### Crystals of space group Cc: band gaps

Calculated quantities: band gaps. Set: 13 crystals of space group Cc. Method: r2SCAN. Program: VASP 6.6.1. The geometries are those obtained from an earlier relaxation with PBEsol. Mean atomic mass is listed for reference. It is determined by the formula and not by the calculations.

```
crystal     mean atomic mass (u)  band gap (eV)
Si2GeN4                    26.40           4.03
Mg4Se3S                    45.77           3.44
Ge2N2O                     37.85           3.04
Na4SnO3                    32.33           2.12
GaAl3As4                   56.29           1.79
Al3InAs4                   61.93           1.75
AlGaInAs2P                 65.39           1.48
LiAgSe3C                   60.62           0.97
InSbSe3                    94.70           0.90
BaPBr                      82.74           0.54
InCuSeS                    72.35           0.28
SiGeSb2O                   72.05           0.00
TaNb3P4                    72.95           0.00
```

Band gap and mean atomic mass tend to move in opposite directions in this table. InSbSe3 and SiGeSb2O deviate from this tendency. InSbSe3 has the larger band gap of the two (0.90 eV against 0.00 eV), yet its mean atomic mass is higher than that of SiGeSb2O (94.70 u against 72.05 u). Splitting the table into the 3 crystals that contain phosphorus and the remainder gives mean band gaps of 0.67 eV and 1.83 eV, respectively.